# Electron affinity and minimum direct gap of films with (001) faces that contain silicon

The table below lists the electron affinity and minimum direct gap of 17 films with (001) faces that contain silicon, which we calculate with PBE in Quantum ESPRESSO.

| crystal | crystal structure | film | electron affinity (eV) | minimum direct gap (eV) |
|---|---|---|---|---|
| SiGeSn2(001) | C2/m | 15.0 Å, H-capped | 4.194 | 0.24 |
| PtSiS(001) | P2_13 | 11.7 Å | 4.921 | 0.70 |
| Si(001) | diamond | 13.7 Å, H-capped | 3.906 | 1.03 |
| Si2Ge(001) | C2/m | 11.5 Å, H-capped | 3.616 | 1.11 |
| Si3Ge(001) | Cmcm | 7.8 Å, H-capped | 3.456 | 1.25 |
| Si4Ge(001) | C2/m | 8.3 Å, H-capped | 3.523 | 1.61 |
| Al2Ga2SiO8(001) | C2/m | 15.0 Å | 4.934 | 1.72 |
| Si2SeO3(001) | – | 7 Å, Se at the surface | 4.052 | 2.43 |
| Si5Se2O8(001) | – | 9 Å, Se at the surface | 4.010 | 2.48 |
| SnSiO4(001) | P2_1 | 9.4 Å | 5.615 | 2.57 |
| SiGeO4(001) | P2_1/c | 9.4 Å | 4.484 | 2.64 |
| Si2SO3(001) | – | 7 Å, S at the surface | 4.189 | 2.89 |
| Si5S2O8(001) | – | 9 Å, S at the surface | 4.169 | 2.93 |
| HfSiO4(001) | P2_1/c | 10.0 Å | 2.522 | 3.31 |
| MgSiO3(001) | Pnma | 9.7 Å | 3.255 | 3.44 |
| SiO2(001) | – | 9 Å, O at the surface | 4.468 | 3.67 |
| ZrSiO4(001) | I4_1/a | 8.0 Å | 3.371 | 4.09 |

For minimum direct gap, the values run between 0.24 eV for SiGeSn2(001) and 4.09 eV for ZrSiO4(001). We find no clear link between minimum direct gap and electron affinity in these data. The 11 crystals that contain oxygen have a mean minimum direct gap of 2.92 eV, the others one of 0.99 eV.